Values of Debye temperature and volume per atom calculated for crystals of space group P2/m

The table lists the calculated Debye temperature and volume per atom of 15 crystals of space group P2/m. All values were obtained with MACE-MPA-0 in MACE 0.3.16.

| crystal | elastic Debye temperature (K) | volume per atom (Å³) |
|---|---|---|
| Pb4TeSeS2 | 181 | 30.1 |
| Mg3Sn3Se2S4 | 258 | 23.4 |
| ZrNb3 | 206 | 19.4 |
| PdPtS2 | 227 | 19.2 |
| BaSrBi4O12 | 255 | 17.7 |
| CoNi3Sn4 | 289 | 17.5 |
| Ta12AlAgPt2 | 293 | 17.3 |
| TaNb2Re | 315 | 17.2 |
| Al5Co | 418 | 14.6 |
| Al8CoNi4Cu | 548 | 13.3 |
| ZrTa2NbN4 | 347 | 11.3 |
| Hf6NbVN8 | 463 | 11.3 |
| MnFeCoNi | 486 | 11.2 |
| Co3Ni | 496 | 10.9 |
| Hf2TiCrN4 | 481 | 10.4 |

With 30.1 Å³, Pb4TeSeS2 has the largest volume per atom of all crystals in the table, whereas the volume per atom of Hf2TiCrN4 is smallest, at 10.4 Å³. The Debye temperatures and volumes per atom in the table are broadly anticorrelated: crystals with a higher Debye temperature mostly show a smaller volume per atom. This trend is not followed by Al8CoNi4Cu and Hf2TiCrN4. For Al8CoNi4Cu, the Debye temperature is 548 K and the volume per atom is 13.3 Å³, while for Hf2TiCrN4 they are 481 K and 10.4 Å³. Thus the Debye temperature of Al8CoNi4Cu is higher, but its volume per atom is larger. The mean volume per atom amounts to 24.2 Å³ for the 3 crystals that contain sulfur and to 14.3 Å³ for all other crystals in the table.